The 17 crystals that contain sulfur in the table come with their effective hole mass and formation energy. These are rev-vdW-DF2 results from CP2K.

```
crystal,hole mass (mₑ),formation energy (eV/atom)
WMoSe2S2 (Pm),0.875,-0.81
Sn2Se3S (Pm),0.585,-0.32
WMo3S8 (P6_3/mmc),0.738,-1.09
ZrPt2SnS8 (P2),0.933,-0.77
HfS2 (CdI2 type),0.645,-1.78
Hf2Se3S (P3m1),0.257,-1.51
Ge4TeSe2S (Pm),0.675,-0.27
Ge8TeSe5S2 (Pm),0.411,-0.29
WS2 (R3m),0.660,-1.02
LiAuH2S2 (Pm),0.351,-0.37
W3Se2S4 (Cm),0.731,-0.85
WS2 (P6_3/mmc),0.665,-0.99
Zr2PtSnS8 (C2/m),0.551,-1.07
W3MoTe3SeS4 (Pm),1.137,-0.58
SnSeS (Pm),0.645,-0.37
LiBS2 (I-42d),0.489,-0.93
SnSeS (C2/m),0.708,-0.38
```

Sorting by formation energy does not bring any clear order into the effective hole mass.